Using MACE with MACE-MPA-0, the mean nearest-neighbour distances were calculated for 9 crystals of space group P4/mmm, and the results are collected below. Unlike the other columns, the mean atomic mass is determined by the formula alone.

| crystal | mean atomic mass (u) | mean nearest-neighbour distance (Å) |
|---|---|---|
| Sr2TiTaO6 | 50.0 | 2.1460 |
| Ca2AlAuO4 | 46.0 | 2.1633 |
| LuNbPb2O6 | 77.8 | 2.1980 |
| BaSn3Pb2O9 | 70.1 | 2.2367 |
| FeCu | 59.7 | 2.5021 |
| TiRu2Ge | 80.7 | 2.6296 |
| LuScS2 | 71.0 | 2.6573 |
| FeNiPt2 | 126.2 | 2.6713 |
| BaZr2PbS6 | 71.9 | 2.7102 |

Mean atomic mass and mean nearest-neighbour distance broadly go together in this set, with a higher mean atomic mass usually matched by a larger mean nearest-neighbour distance. The tendency does not hold for LuNbPb2O6 and FeCu. Although LuNbPb2O6 has a higher mean atomic mass (77.8 u, against 59.7 u for FeCu), its mean nearest-neighbour distance of 2.1980 Å is smaller than the 2.5021 Å of FeCu. The comparison of TiRu2Ge with BaZr2PbS6 yields a further exception. Of the two, TiRu2Ge has the higher mean atomic mass, 80.7 u as opposed to 71.9 u. Its mean nearest-neighbour distance, however, is smaller: 2.6296 Å for TiRu2Ge against 2.7102 Å for BaZr2PbS6. The mean nearest-neighbour distance ranges from 2.1460 Å for Sr2TiTaO6 to 2.7102 Å for BaZr2PbS6.